# Results for crystals that contain manganese: maximum atomic spin moment and Fermi velocity

We calculated the maximum atomic spin moment and Fermi velocity of 16 crystals that contain manganese with r2SCAN in GPAW 26.7.0 and give the results in the table. Before these calculations, the structures had been relaxed with PBEsol.

| crystal | max. spin moment of an atom (μB) | mean Fermi velocity (×10⁵ m/s) |
|---|---|---|
| TaMn2Al (Heusler) | 1.30 | 2.5 |
| MnAlFe2 (Heusler) | 2.27 | 1.9 |
| MnAlCo2 (Heusler) | 2.77 | 1.8 |
| MnGaCo2 (Heusler) | 2.86 | 2.4 |
| MnCoRu2 (P3m1) | 2.89 | 3.6 |
| MnCoNi2 (P3m1) | 2.90 | 3.0 |
| MnAs (NiAs type) | 3.13 | 4.6 |
| VMnSbAs (P3m1) | 3.18 | 3.1 |
| VMnBiAs (P3m1) | 3.32 | 3.0 |
| MnCoSb (half-Heusler) | 3.46 | 3.6 |
| MnFePt (P3m1) | 3.49 | 4.7 |
| MnGaNi2 (Heusler) | 3.60 | 4.3 |
| LaMnGa2 (P4/mmm) | 3.60 | 4.3 |
| MnNi2Sn (Heusler) | 3.73 | 5.8 |
| MnNi2Sb (Heusler) | 3.73 | 5.0 |
| MnPd (CsCl type) | 4.02 | 7.2 |

The highest Fermi velocity in the set belongs to MnPd at 7.2 ×10⁵ m/s, the lowest to MnAlCo2 at 1.8 ×10⁵ m/s. As a tendency, the crystals with the larger maximum atomic spin moments are also those with the higher Fermi velocities, with some exceptions. This does not hold for VMnBiAs against MnCoRu2. With 3.32 μB its maximum atomic spin moment is larger than the 2.89 μB of MnCoRu2, but its Fermi velocity is lower: 3.0 ×10⁵ m/s compared with 3.6 ×10⁵ m/s. The 3 crystals that contain aluminium have a mean Fermi velocity of 2.1 ×10⁵ m/s, the others one of 4.2 ×10⁵ m/s.